Crystals of space group P2: lattice parameter a and maximum zone-centre phonon frequency without LO shift

Listed here are 9 crystals of space group P2 with their lattice parameter a and maximum zone-centre phonon frequency without LO shift, all calculated with PET-MAD-S 1.6+D3(BJ) using UPET.

| crystal | a (Å) | max. phonon at Γ, no LO shift (cm⁻¹) |
|---|---|---|
| HfSnI8 | 7.0693 | 192 |
| ZrHfI8 | 7.0611 | 221 |
| Zn2AsBr | 7.0371 | 309 |
| HfTiI8 | 6.9537 | 276 |
| ZrHfBr8 | 6.5687 | 278 |
| HfTiBr8 | 6.4357 | 343 |
| HfTiCl8 | 6.0828 | 449 |
| ZrHfF8 | 4.9561 | 570 |
| GaCuW2O8 | 4.5847 | 830 |

The values of maximum zone-centre phonon frequency without LO shift span the interval between HfSnI8, with 192 cm⁻¹, and GaCuW2O8, with 830 cm⁻¹. The lattice parameters a and maximum zone-centre phonon frequencies without LO shift broadly run in opposite directions: crystals with a larger lattice parameter a mostly show a lower maximum zone-centre phonon frequency without LO shift. One departure from the tendency involves Zn2AsBr and HfTiI8. Although Zn2AsBr has the larger lattice parameter a of the two, at 7.0371 Å against 6.9537 Å, its maximum zone-centre phonon frequency without LO shift of 309 cm⁻¹ is higher than the 276 cm⁻¹ of HfTiI8. Going down the group, the maximum zone-centre phonon frequency without LO shift decreases steadily: HfTiCl8 449 cm⁻¹, HfTiBr8 343 cm⁻¹, HfTiI8 276 cm⁻¹. For the 3 crystals that contain iodine, the maximum zone-centre phonon frequency without LO shift averages 230 cm⁻¹. The remaining entries average 463 cm⁻¹.